**Computed effective electron mass and elastic constant C11 for crystals of three elements**

The effective electron mass and elastic constant C11 of 10 crystals of three elements were calculated with r2SCAN in GPAW 26.7.0, and the results are collected in the following table.

| crystal | structure | electron mass (mₑ) | C11 (GPa) |
|---|---|---|---|
| CsSnI3 | cubic perovskite | 0.09 | 42.05 |
| TaFeSb | half-Heusler | 0.35 | 354.93 |
| Li2IBr | P4/mmm | 0.36 | 45.85 |
| Zn3HgTe4 | P3m1 | 0.09 | 74.38 |
| ScNiSb | half-Heusler | 0.81 | 218.53 |
| In2CdSe4 | I-4 | 0.15 | 41.31 |
| CsPbCl3 | cubic perovskite | 0.28 | 58.98 |
| GaAgSe2 | I-42d | 0.10 | 77.20 |
| Rb2SnCl6 | Fm-3m | 0.52 | 22.90 |
| K2IBr | P4/mmm | 0.37 | 24.01 |

Neither a rising nor a falling trend of the elastic constant C11 with the effective electron mass can be identified in these data.